# Results for point defects in crystals that contain molybdenum: gap between filled and empty levels and outward shift of the neighbours

We calculated gap between filled and empty levels and outward shift of the neighbours for 9 point defects in crystals that contain molybdenum. All values come from PBE+D3(BJ) calculations carried out in GPAW 26.7.0.

```json
[
  {"crystal": "WMoSeS3", "crystal structure": "P3m1", "defect": "S vacancy (site 1 of 3), cell of 23 atoms", "gap between filled and empty levels (eV)": 0.56, "mean outward shift of neighbours (Å)": -0.05},
  {"crystal": "WMoSe2S2", "crystal structure": "P-6m2", "defect": "Se vacancy, cell of 23 atoms", "gap between filled and empty levels (eV)": 0.34, "mean outward shift of neighbours (Å)": -0.05},
  {"crystal": "WMoSe4", "crystal structure": "P-6m2", "defect": "Se vacancy (next to 3 Mo), −1.6% biaxial strain in the (0001) plane, cell of 23 atoms", "gap between filled and empty levels (eV)": 0.31, "mean outward shift of neighbours (Å)": -0.05},
  {"crystal": "Mo4Te2Se3S3", "crystal structure": "P3m1", "defect": "Te-on-Se antisite (site 1 of 3), cell of 36 atoms", "gap between filled and empty levels (eV)": 0.27, "mean outward shift of neighbours (Å)": 0.06},
  {"crystal": "WMoS4", "crystal structure": "P-3m1", "defect": "S vacancy (site 3 of 4), cell of 47 atoms", "gap between filled and empty levels (eV)": 0.10, "mean outward shift of neighbours (Å)": -0.03},
  {"crystal": "Mo2TeSe3", "crystal structure": "Pmm2", "defect": "Se vacancy (site 3 of 3), cell of 23 atoms", "gap between filled and empty levels (eV)": 0.07, "mean outward shift of neighbours (Å)": -0.04},
  {"crystal": "TaReMo2S8", "crystal structure": "Pmm2", "defect": "Ta-on-Mo antisite (site 2 of 2), cell of 24 atoms", "gap between filled and empty levels (eV)": 0.00, "mean outward shift of neighbours (Å)": 0.03},
  {"crystal": "Mo4Te3SeS4", "crystal structure": "P3m1", "defect": "S vacancy (site 1 of 4), cell of 35 atoms", "gap between filled and empty levels (eV)": 0.00, "mean outward shift of neighbours (Å)": 0.04},
  {"crystal": "WMoTeSe3", "crystal structure": "P3m1", "defect": "W vacancy, cell of 23 atoms", "gap between filled and empty levels (eV)": 0.00, "mean outward shift of neighbours (Å)": -0.01}
]
```

On the whole, outward shift of the neighbours and gap between filled and empty levels move in opposite directions here: where the outward shift of the neighbours is larger, the gap between filled and empty levels is mostly smaller. The tendency does not hold for the Te-on-Se antisite in Mo4Te2Se3S3 and the W vacancy in WMoTeSe3. Although the outward shift of the neighbours of the Te-on-Se antisite in Mo4Te2Se3S3 is larger (0.06 Å compared with -0.01 Å), its gap between filled and empty levels of 0.27 eV is larger than the 0.00 eV of the W vacancy in WMoTeSe3. Separating the table into crystals that contain tungsten and those that do not gives mean outward shifts of the neighbours of -0.04 Å for the 5 in the first group and 0.02 Å for the rest.